Band gaps of crystals of space group P6_422

I calculated the band gaps of 7 crystals of space group P6_422 with HSE06@PBE in GPAW 26.7.0, and the table below lists the results. I used structures relaxed with PBE as input for these calculations. The column with mean atomic mass is taken from the formula, not from any calculation.

| crystal | band gap (eV) | mean atomic mass (u) |
|---|---|---|
| SiO2 | 7.4 | 20 |
| ZnO | 1.9 | 41 |
| ZnS | 2.5 | 49 |
| HfO2 | 6.0 | 70 |
| ZnSe | 1.4 | 72 |
| MgTe | 2.4 | 76 |
| ZnTe | 1.0 | 96 |

Where the band gap is larger, the mean atomic mass tends to be lower, with some exceptions. HfO2 does not fit this: its band gap is larger than that of ZnO (6.0 eV against 1.9 eV), yet its mean atomic mass is higher (70 u against 41 u). The band gap along ZnO 1.9 eV, ZnS 2.5 eV, ZnSe 1.4 eV, ZnTe 1.0 eV goes up at some steps and down at others.